### Table: density, mean nearest-neighbour distance and formation energy for crystals of space group C2/m that contain nitrogen

For 13 crystals of space group C2/m that contain nitrogen I calculated the density, mean nearest-neighbour distance and formation energy with PET-MAD-S 1.6+D3(BJ), using UPET, and the following table sets out the results. One column differs from the others: the mean atomic mass is given by the formula, not by the calculations.

| crystal | density (g/cm³) | mean nearest-neighbour distance (Å) | mean atomic mass (u) | formation energy (eV/atom) |
|---|---|---|---|---|
| ScInN2 | 6.6 | 2.24 | 46.9 | −1.15 |
| Sc3InN4 | 5.5 | 2.24 | 38.2 | −1.72 |
| Y2Sc5N7 | 4.9 | 2.23 | 35.8 | −2.20 |
| Sc5In2N7 | 5.7 | 2.23 | 39.5 | −1.65 |
| ScAlN2 | 4.3 | 2.08 | 25.0 | −1.83 |
| Y6AlInN8 | 6.1 | 2.32 | 49.2 | −1.68 |
| Y6AlGaN8 | 5.9 | 2.32 | 46.4 | −1.67 |
| Y6ScAlN8 | 5.6 | 2.34 | 44.8 | −1.92 |
| Y2ScInN4 | 6.2 | 2.32 | 49.2 | −1.61 |
| Sr2TaInN4 | 7.9 | 2.27 | 65.9 | −0.97 |
| Y2Sc2InN5 | 5.9 | 2.27 | 45.3 | −1.73 |
| YSc4N5 | 4.8 | 2.21 | 33.9 | −2.23 |
| ScGaN2 | 5.7 | 2.13 | 35.7 | −1.26 |

Broadly, I see mean nearest-neighbour distance and mean atomic mass rising and falling together here, in the sense that a larger mean nearest-neighbour distance tends to come with a higher mean atomic mass. Not every pair fits. For Y6ScAlN8 and Sr2TaInN4 the mean nearest-neighbour distance is 2.34 Å and 2.27 Å, the mean atomic mass 44.8 u and 65.9 u, so Y6ScAlN8 has the lower mean atomic mass in spite of its larger mean nearest-neighbour distance. If we sort the table by mean nearest-neighbour distance, ScAlN2 comes at one end with 2.08 Å and Y6ScAlN8 at the other with 2.34 Å. Consider ScAlN2 2.08 Å, ScGaN2 2.13 Å, ScInN2 2.24 Å. Each step replaces an element by the next one down the same group, and each step raises the mean nearest-neighbour distance.

Calculations of this kind leave open whether each of these crystals can be made. A few exist only on paper.